I calculated the density and volume per atom of 9 crystals that contain titanium with PBEsol+D3(BJ) in GPAW, and the results are in the table below.

<table>
<tr><th>crystal</th><th>density (g/cm³)</th><th>volume per atom (Å³)</th></tr>
<tr><td>TiAl3 (Pmm2)</td><td>3.5</td><td>15.27</td></tr>
<tr><td>Ti3Al (Fm-3m)</td><td>4.6</td><td>15.41</td></tr>
<tr><td>Ti3Si (Fm-3m)</td><td>5.0</td><td>14.31</td></tr>
<tr><td>TiC (rock salt)</td><td>5.1</td><td>9.68</td></tr>
<tr><td>Ti2Co (cubic Laves)</td><td>6.4</td><td>13.41</td></tr>
<tr><td>TiAg (P4/nmm)</td><td>8.2</td><td>15.85</td></tr>
<tr><td>Ti3Ta (Fm-3m)</td><td>8.5</td><td>15.93</td></tr>
<tr><td>TiAu (CsCl type)</td><td>12.6</td><td>16.11</td></tr>
<tr><td>TiAu (P4/nmm)</td><td>12.8</td><td>15.91</td></tr>
</table>

Crystals with a larger volume per atom mostly have a higher density as well. Compare TiAl3 and TiC: the volume per atom is larger for TiAl3 (15.27 Å³, against 9.68 Å³), but the density is lower (3.5 g/cm³, against 5.1 g/cm³). Density follows directly from two numbers, the mean atomic mass and the volume per atom: it is the first divided by the second, times 1.6605 when the mass is in u, the volume in Å³ and the density in g/cm³.